**Computed Grüneisen parameter, electronic permittivity and static permittivity for crystals of two elements**

The Grüneisen parameter, electronic permittivity and static permittivity reported here for 9 crystals of two elements are calculated values. I obtained them with LDA, as implemented in VASP, and list them in the table.

```
crystal     structure  Grüneisen parameter at 300 K  electronic relative permittivity  static relative permittivity
AlSb      zinc blende                          0.49                             11.87                            13
BP           wurtzite                          0.68                              9.12                             9
GaP       zinc blende                          0.69                             10.58                            12
ZnSe         wurtzite                          0.77                              7.31                            10
K2S      antifluorite                          1.26                              3.24                             6
BaS         rock salt                          1.38                              5.22                            14
CaTe        rock salt                          1.45                              7.11                            12
BaCl2        fluorite                          1.65                              3.13                             7
CdF2         fluorite                          1.96                              2.88                             7
```

The Grüneisen parameter ranges from 0.49 for AlSb to 1.96 for CdF2. As a rule, though not without exception, a crystal with a larger Grüneisen parameter has a lower electronic permittivity here. This does not hold for CaTe and K2S. Although CaTe has the larger Grüneisen parameter (1.45 against 1.26), its electronic permittivity (7.11) is higher than that of K2S (3.24).